Crystals of space group I-42d that contain sulfur: calculated maximum zone-centre phonon frequency without LO shift, longitudinal speed of sound, lattice parameter c and linear thermal expansion coefficient at 300 K

The table contains 6 crystals of space group I-42d that contain sulfur. For each crystal it shows the maximum zone-centre phonon frequency without LO shift, longitudinal speed of sound, lattice parameter c and linear thermal expansion coefficient at 300 K, calculated with PET-OMAD-S in UPET.

<table>
<tr><th>crystal</th><th>max. phonon at Γ, no LO shift (cm⁻¹)</th><th>longitudinal speed of sound (km/s)</th><th>c (Å)</th><th>linear thermal expansion at 300 K (×10⁻⁶/K)</th></tr>
<tr><td>CuBS2</td><td>650.82</td><td>7.0</td><td>9.0206</td><td>7</td></tr>
<tr><td>GaCuS2</td><td>351.08</td><td>5.4</td><td>10.4639</td><td>8</td></tr>
<tr><td>CuInS2</td><td>313.38</td><td>4.6</td><td>11.0613</td><td>6</td></tr>
<tr><td>AlCuS2</td><td>431.03</td><td>6.1</td><td>10.4419</td><td>6</td></tr>
<tr><td>AgGaS2</td><td>348.86</td><td>4.5</td><td>10.4756</td><td>6</td></tr>
<tr><td>LiGaS2</td><td>383.50</td><td>5.0</td><td>10.2779</td><td>9</td></tr>
</table>

In general, the maximum zone-centre phonon frequency without LO shift is higher where the longitudinal speed of sound is higher, although there are exceptions. The tendency does not hold for GaCuS2 and LiGaS2. For GaCuS2, the longitudinal speed of sound is 5.4 km/s and the maximum zone-centre phonon frequency without LO shift is 351.08 cm⁻¹. For LiGaS2, they are 5.0 km/s and 383.50 cm⁻¹. So GaCuS2 has the higher longitudinal speed of sound but the lower maximum zone-centre phonon frequency without LO shift.